Elemental crystals: maximum zone-centre phonon frequency without LO shift, density and volume per atom

This table lists maximum zone-centre phonon frequency without LO shift, density and volume per atom for 16 elemental crystals. All values were calculated with vdW-DF-cx in SIESTA.

```
crystal,"max. phonon at Γ, no LO shift (cm⁻¹)",density (g/cm³),volume per atom (Å³)
Mg (hcp),264,1.764,22.879
Si (diamond),516,2.262,20.620
Si (I4_1/amd),339,3.004,15.525
C (diamond),1309,3.489,5.716
Ti (hcp),193,4.705,16.895
Ge (I4_1/amd),143,6.234,19.346
In (I4_1/amd),118,6.926,27.529
In (hcp),111,7.147,26.676
Cd (hcp),97,8.892,20.992
Cu (hcp),281,9.185,11.489
Co (P6_3/mmc),241,9.303,10.520
Ag (hcp),185,10.451,17.139
Tl (hcp),86,11.420,29.718
Ru (P6_3/mmc),232,12.425,13.508
Au (hcp),161,18.542,17.639
Os (hcp),220,22.532,14.019
```

- Crystals with a higher maximum zone-centre phonon frequency without LO shift mostly have a smaller volume per atom.
- Si (diamond) and Os run against this tendency. The maximum zone-centre phonon frequency without LO shift of Si (diamond) is higher, at 516 cm⁻¹ against 220 cm⁻¹. Yet its volume per atom is larger, at 20.620 Å³ against 14.019 Å³.
- The volume per atom ranges from 5.716 Å³ for C to 29.718 Å³ for Tl.